# Ionisation energy and electron affinity calculated for films with (100) faces

Using SIESTA 5.4.2 with LDA, we computed the ionisation energy and electron affinity of 18 films with (100) faces, and the table reports the results. Prior to these calculations, the structures were relaxed with r2SCAN.

```
crystal	crystal structure	film	ionisation energy (eV)	electron affinity (eV)
Ga2O3(100)	C2/m	6.0 Å	7.33	5.23
MgZn4O5(100)	C2/m	13.0 Å	5.04	5.00
Pb4TeSeS2(100)	C2/m	21.1 Å	5.22	4.59
Ga2InSb3(100)	I-4m2	6.6 Å	4.65	4.58
Cd5Se2S3(100)	I-4m2	8.4 Å	6.05	4.53
SiO2(100)	rutile	4.2 Å	9.12	4.44
CuAsS(100)	Pnma	5.6 Å	4.82	4.44
Ga3Sb2P(100)	Imm2	4.2 Å	5.14	3.86
TaAlO4(100)	C2/m	5.8 Å	7.88	3.75
SiC(100)	C2/m	10.0 Å	4.45	3.67
MgZn4S5(100)	Imm2	5.7 Å	6.24	3.47
ZnSiN2(100)	Pna2_1	10.5 Å	5.60	3.46
CaLi2SiO4(100)	I-42m	5.0 Å	6.75	3.31
KNa2AsO4(100)	I-42m	11.5 Å	6.27	3.09
ZrO2(100)	C2/m	19.0 Å	7.19	3.04
Sr4MgZnN4(100)	Cmmm	8.1 Å	2.77	2.56
Sr2HfSnO6(100)	I4/m	5.7 Å	5.38	2.42
Sr2Ca2BiSbO(100)	I4mm	9.5 Å	2.41	1.94
```

No systematic connection between the electron affinity and the ionisation energy is apparent in these results. The 3 crystals that contain strontium have a mean ionisation energy of 3.52 eV, the others one of 6.12 eV. The values of the ionisation energy span a range between Sr2Ca2BiSbO(100), at 2.41 eV, and SiO2(100), at 9.12 eV.